Data set of minimum direct gap and ionisation energy for sheets that contain antimony

The minimum direct gap and ionisation energy given here for 7 sheets that contain antimony were obtained by calculation, using HSE06 as implemented in VASP. The geometries were not relaxed with the method used for the values here, but with r2SCAN+D3(BJ).

```
crystal                       form  minimum direct gap (eV)  ionisation energy (eV)
Sb2Te3                    2 layers                      0.7                   5.001
Sb6Te7Se2                 2 layers                      0.8                   5.101
BiSbTe2Se                 2 layers                      0.9                   5.268
Bi4Sb2Te9             single layer                      1.4                   5.464
Sb2TeSe2   turned 180°, Se over Se                      1.1                   5.652
Sb2Se3                single layer                      1.2                   5.764
SbI3                  single layer                      2.9                   6.615
```

In most cases, a crystal whose ionisation energy is higher also has a minimum direct gap that is larger, although there are exceptions. Not every pair follows the trend. Sb2TeSe2, whose ionisation energy is higher than that of Bi4Sb2Te9 (5.652 eV versus 5.464 eV), has a minimum direct gap of 1.1 eV, which is smaller than the 1.4 eV found for Bi4Sb2Te9.

SbI3 has the largest minimum direct gap in this set, 2.9 eV, while Sb2Te3 has the smallest, 0.7 eV. The mean minimum direct gap is 1.0 eV for the 4 crystals that contain selenium and 1.7 eV for all the others.